### Crystals of space group Cmmm, calculated density, maximum atomic spin moment, volume per atom and formation energy

Calculated values (r2SCAN, the unnamed code) of the density, maximum atomic spin moment, volume per atom and formation energy are tabulated for 6 crystals of space group Cmmm.

```
crystal	density (g/cm³)	max. spin moment of an atom (μB)	volume per atom (Å³)	formation energy (eV/atom)
MnFeNi6	8.7	3.6	11.0	-0.18
ThFeB4	8.6	2.2	10.7	-0.49
TiNbV2O8	4.9	1.1	10.5	-2.88
ZrRu2Pb3O9	9.0	1.1	13.0	-1.63
VIrO4	8.3	0.9	10.2	-1.76
HfTi2WO8	7.2	0.6	11.2	-3.06
```

Of all entries, the density is highest for ZrRu2Pb3O9, at 9.0 g/cm³, and lowest for TiNbV2O8, at 4.9 g/cm³. A tendency is seen for the density to be higher in crystals whose formation energy is higher. Against the tendency, the density of MnFeNi6 is lower than that of ZrRu2Pb3O9 (8.7 g/cm³ against 9.0 g/cm³), although MnFeNi6 has the higher formation energy (−0.18 eV/atom against −1.63 eV/atom).